This entry collects the elastic constant C33, elastic constant C13, Young's modulus and elastic constant C12 of 10 crystals of space group P3m1. All values come from MACE-MPA-0 calculations run in MACE.

| crystal | C33 (GPa) | C13 (GPa) | Young's modulus (GPa) | C12 (GPa) |
|---|---|---|---|---|
| MnSnPN | 119 | 47 | 48.06 | 37.2 |
| AlIn3Sb3N | 79 | 31 | 15.38 | 53.2 |
| Si11C | 180 | 48 | 118.29 | 54.9 |
| AlIn3N4 | 255 | 84 | 153.32 | 91.5 |
| AlGaCO | 210 | 87 | 155.59 | 104.0 |
| Mg3MnZn2O6 | 165 | 90 | 106.72 | 104.8 |
| HfTaC | 312 | 88 | 198.22 | 121.5 |
| CdCo7O8 | 216 | 115 | 109.31 | 121.6 |
| Al2CuRh2 | 258 | 92 | 99.61 | 125.7 |
| ZrTaNb2N4 | 541 | 210 | 435.29 | 201.5 |

The elastic constant C12 and the elastic constant C13 move largely in step, and a higher elastic constant C13 is found mostly among the crystals whose elastic constant C12 is higher. Compare AlIn3Sb3N with MnSnPN. The former has the higher elastic constant C12, 53.2 GPa against 37.2 GPa, but its elastic constant C13 is lower, 31 GPa against 47 GPa. At 210 GPa, the elastic constant C13 of ZrTaNb2N4 is the highest listed, whereas that of AlIn3Sb3N, at 31 GPa, is the lowest.